For 9 crystals of space group C2/m, the transverse speed of sound and longitudinal speed of sound were calculated with PET-OMat-S in UPET. The results are listed in the table below.

| crystal | transverse speed of sound (km/s) | longitudinal speed of sound (km/s) |
|---|---|---|
| YSc2N3 | 5.240 | 8.5 |
| Ta4NbCrC4 | 3.299 | 5.9 |
| Al3NiPtRu | 2.785 | 5.5 |
| NaLiS2 | 2.838 | 4.8 |
| TaNbW2 | 2.069 | 4.5 |
| TaPt5 | 2.151 | 4.3 |
| In2WMoAs2 | 2.241 | 4.1 |
| Pt2MoSnS8 | 2.071 | 3.7 |
| Ca2I3Br | 1.493 | 2.6 |

The longitudinal speed of sound ranges from 2.6 km/s for Ca2I3Br to 8.5 km/s for YSc2N3. As a rule, a higher longitudinal speed of sound goes with a higher transverse speed of sound, though not in every case. Compare TaNbW2 (longitudinal speed of sound 4.5 km/s, transverse speed of sound 2.069 km/s) with In2WMoAs2 (longitudinal speed of sound 4.1 km/s, transverse speed of sound 2.241 km/s). The longitudinal speed of sound is higher for TaNbW2, but the transverse speed of sound is lower, contrary to the tendency.